Band gap, ionisation energy and electron affinity across a set of single layers

Using GPAW 26.7.0 with PBE0@PBE, the band gap, ionisation energy and electron affinity were calculated for 10 single layers. The table below shows what came out. The crystal structures used here were relaxed beforehand with a different method, r2SCAN+D3(BJ).

```
crystal,band gap (eV),ionisation energy (eV),electron affinity (eV)
La2GeBr2,1.39,5.153,3.764
Zr2PtSnS8,2.49,7.298,4.806
Zr2Hf3SeS9,2.72,7.108,4.386
GeSn3S8,2.73,7.575,4.842
Ga5InTe6,2.82,6.026,3.208
AlSe,3.01,5.874,2.862
SbAsI6,3.37,6.814,3.440
SbBr3,4.57,7.822,3.248
CdCl2,5.88,9.348,3.469
CaH2O2,6.08,6.732,0.649
```

The crystal with the largest electron affinity is GeSn3S8 (4.842 eV), and the one with the smallest electron affinity is CaH2O2 (0.649 eV). In this table, a larger electron affinity mostly comes with a smaller band gap. We should read this as a tendency, since not every pair of crystals follows it. GeSn3S8 does not follow this pattern. Its electron affinity of 4.842 eV is larger than the 3.764 eV of La2GeBr2, yet its band gap, 2.73 eV, is larger than that of La2GeBr2 (1.39 eV). For SbAsI6 the electron affinity is 3.440 eV, and for CdCl2 it is 3.469 eV, which is very close. The band gap of the two is not close at all: 3.37 eV compared with 5.88 eV. The 3 crystals that contain sulfur have a mean electron affinity of 4.678 eV, while the rest have a mean of 2.949 eV.